## Calculated minimum direct gaps of crystals that contain zinc

The following table gives minimum direct gaps for 7 crystals that contain zinc. The values were obtained with HSE06+D4, as implemented in the unnamed code. The crystal structures were relaxed beforehand with PBE. The mean atomic mass is derived from the composition and does not depend on the calculations.

```
crystal    structure  minimum direct gap (eV)  mean atomic mass (u)
ZnHg4S5          R3m                      0.6                102.80
MgZnO2          P3m1                      3.1                 30.42
ZnHg2SeS2       P3m1                      0.4                101.61
ZnSiO3          Ibam                      5.4                 28.29
ZnSiO3           R-3                      5.7                 28.29
MgZnSe2         P3m1                      2.6                 61.91
MgZn7O8           Pm                      2.7                 38.12
```

Crystals with a larger minimum direct gap mostly have a lower mean atomic mass. ZnHg4S5 does not follow this tendency: its minimum direct gap is larger than that of ZnHg2SeS2 (0.6 eV compared with 0.4 eV), yet its mean atomic mass is higher (102.80 u compared with 101.61 u).